Change in volume per atom and distance to the site's neighbours of point defects in crystals that contain indium

I run PET-MAD-S 1.6 calculations in UPET 0.3.1 for 15 point defects in crystals that contain indium, and the table shows the resulting change in volume per atom and distance to the site's neighbours.

\begin{tabular}{lrrrr}
\hline
crystal & crystal structure & defect & change in volume (\%) & mean distance to neighbours (Å) \\
\hline
GaInO3 & C2/m & 16.7\% F & 5.72 & 1.86 \\
In2O3 & R-3c & Ge-doped, cell of 40 atoms & -1.83 & 1.96 \\
Ga4InAs5 & R3m & C-doped, cell of 30 atoms & -3.87 & 2.13 \\
InN & rock salt & Sb-doped, cell of 32 atoms & 0.44 & 2.20 \\
Sc2AlIn2N5 & Imm2 & 10\% O & 0.64 & 2.32 \\
InAgO2 & R-3m & Pb-doped, cell of 28 atoms & 1.51 & 2.34 \\
GaInAsN & R3m & Hg-doped, cell of 28 atoms & 0.49 & 2.44 \\
ZnIn2Se4 & I-4 & Ga-doped, +0.75\% biaxial strain in the (001) plane, cell of 35 atoms & 0.47 & 2.44 \\
InPt5P & P4/mmm & Ga-doped, cell of 28 atoms & 0.92 & 2.51 \\
GaInP2 & P3m1 & 25\% Cd & -0.21 & 2.51 \\
In2Pt & antifluorite & 6.25\% Ga & -1.20 & 2.68 \\
Ga6InSb5As2 & R3m & 5.56\% Cd & 0.66 & 2.74 \\
InP & rock salt & Pb-doped, cell of 32 atoms & 1.04 & 2.82 \\
Sr2InPd2 & C2/c & 12.5\% Pb & 0.23 & 2.86 \\
InAg3 & P-6m2 & 3.7\% Au & 0.02 & 2.99 \\
\hline
\end{tabular}

C-doped Ga4InAs5 has the smallest change in volume per atom, -3.87 %, and GaInO3 with 16.7% F the largest, 5.72 %. In this table, the change in volume per atom does not follow the distance to the site's neighbours in any clear way. Averaged over the crystals that contain oxygen, 3 in all, the change in volume per atom is 1.80 %. For the rest it is -0.03 %.